**Calculated distance to the site's neighbours and substitution energy of point defects in crystals that contain bromine**

Each row holds one of 6 point defects in crystals that contain bromine. The columns give the distance to the site's neighbours and substitution energy, calculated with SevenNet-0+D3(BJ) in SevenNet.

| crystal | crystal structure | defect | mean distance to neighbours (Å) | substitution energy (eV) |
|---|---|---|---|---|
| BaBr2 | Pnma | Se-doped, cell of 24 atoms | 3.3394 | 2.26 |
| Bi2BrClO2 | Imma | Cd-doped, cell of 24 atoms | 2.3822 | 1.43 |
| Ta2PdBr3N3 | Cm | Te-doped, cell of 27 atoms | 2.8097 | 1.18 |
| AuBr | P4_2/ncm | Se-doped, +1.2% biaxial strain in the (001) plane, cell of 32 atoms | 2.4300 | 0.75 |
| BiSBr | Pnma | Cd-doped, cell of 24 atoms | 2.7842 | 0.51 |
| RbBr | rock salt | I-doped, cell of 32 atoms | 3.5467 | 0.51 |

The largest distance to the site's neighbours in the table belongs to I-doped RbBr, at 3.5467 Å. The smallest belongs to Cd-doped Bi2BrClO2, at 2.3822 Å. In this table, the substitution energy does not follow the distance to the site's neighbours in any clear way.

Only neutral defects are considered. Their energies assume exchange of atoms with the pure elements.